I ran r2SCAN calculations in the unnamed code for 9 crystals of space group I4/mcm, and the table below gives the volume per atom, formation energy and electron–phonon coupling constant that came out of them.

```
crystal  volume per atom (Å³)  formation energy (eV/atom)  electron–phonon coupling λ
Al5Rh                  16.434                      -0.466                       0.377
Al5Ir                  16.594                      -0.497                       0.355
Al5Co                  15.293                      -0.240                       0.265
Pd3Ge                  14.886                      -0.426                       0.216
TaSb2                  22.072                      -0.060                       0.613
Zr2Ni                  18.296                      -0.315                       0.747
VSb2                   20.044                      -0.059                       0.538
Al2Cu                  14.393                      -0.164                       0.401
Al5Ni                  15.479                      -0.251                       0.261
```

The electron–phonon coupling constant and the volume per atom broadly go together here, so that a larger electron–phonon coupling constant usually comes with a larger volume per atom. Not every pair fits, though. Al2Cu has an electron–phonon coupling constant of 0.401 and Al5Ni one of 0.261, so Al2Cu is the one with the larger electron–phonon coupling constant, and still its volume per atom of 14.393 Å³ is smaller than the 15.479 Å³ of Al5Ni. Stepping down the group for the one element that changes does not move the electron–phonon coupling constant consistently either way, as the series Al5Co 0.265, Al5Rh 0.377, Al5Ir 0.355 shows.